This table gives calculated values of distance to the site's neighbours, density of states near the Fermi level, change in volume per atom and substitution energy for 9 manganese-doped crystals that contain molybdenum. The calculations were done with PBEsol in the unnamed plane-wave code.

| crystal | crystal structure | defect | mean distance to neighbours (Å) | DOS within 0.4 eV of the Fermi level (states/eV per atom) | change in volume (%) | substitution energy (eV) |
|---|---|---|---|---|---|---|
| Pt2WMo | Pmm2 | Mn-doped, cell of 32 atoms | 2.758 | 0.7 | −0.441 | 0.349 |
| Al5Mo | P6_322 | Mn-doped, cell of 36 atoms | 2.738 | 0.2 | −1.098 | 0.807 |
| Ta5W4Mo | P4/mmm | Mn-doped, cell of 40 atoms | 2.719 | 0.7 | −0.949 | 0.790 |
| W4Mo | Fmmm | Mn-doped, cell of 35 atoms | 2.708 | 0.6 | −0.681 | 0.629 |
| WMo | C2/m | Mn-doped, cell of 24 atoms | 2.703 | 0.6 | −1.015 | 0.576 |
| WMo2 | C2/m | Mn-doped, cell of 36 atoms | 2.700 | 0.6 | −0.603 | 0.624 |
| MoSi2 | I4/mmm | Mn-doped, cell of 27 atoms | 2.562 | 0.2 | −1.360 | 0.945 |
| NbMoN2 | P-6m2 | Mn-doped, cell of 36 atoms | 2.215 | 0.4 | −0.232 | −0.558 |
| MoN | P6_3/mmc | Mn-doped, −0.8% biaxial strain in the (0001) plane, cell of 32 atoms | 2.133 | 0.4 | −0.383 | 0.726 |

There is a tendency here: the larger the change in volume per atom, the lower the substitution energy. It does not hold for every pair. Not every pair follows this. The substitution energy of Mn-doped MoN (0.726 eV) is higher than that of Mn-doped WMo (0.576 eV), even though Mn-doped MoN has a larger change in volume per atom, −0.383 % against −1.015 %. The change in volume per atom ranges from −1.360 % for Mn-doped MoSi2 up to −0.232 % for Mn-doped NbMoN2.